Effective electron mass and density of crystals of space group Pm

For 14 crystals of space group Pm we calculated the effective electron mass and density with PBEsol, using VASP 6.6.1, and collected the results in the table below.

```
crystal	electron mass (mₑ)	density (g/cm³)
ZnCd2HgS4	0.08	5.5
Zn4TeSeS2	0.12	5.0
Mg3CdTe2Se2	0.15	4.1
Al3Ga5In2N10	0.23	6.8
SiGe5N8	0.29	5.0
YScAlGaN4	0.31	4.5
Ca2ZrSnO6	0.36	4.7
Rb3NaLi4O4	0.41	3.3
Na2Li2ScNbN4	0.42	3.6
ZrSiGe2O8	0.47	5.5
CaMg7O2F12	0.48	3.3
ZrHfSiGeO8	0.52	6.5
BaCaHf2O6	0.55	7.5
Rb4ZnHgCl8	0.76	3.3
```

Within this set, there is no clear link between effective electron mass and density.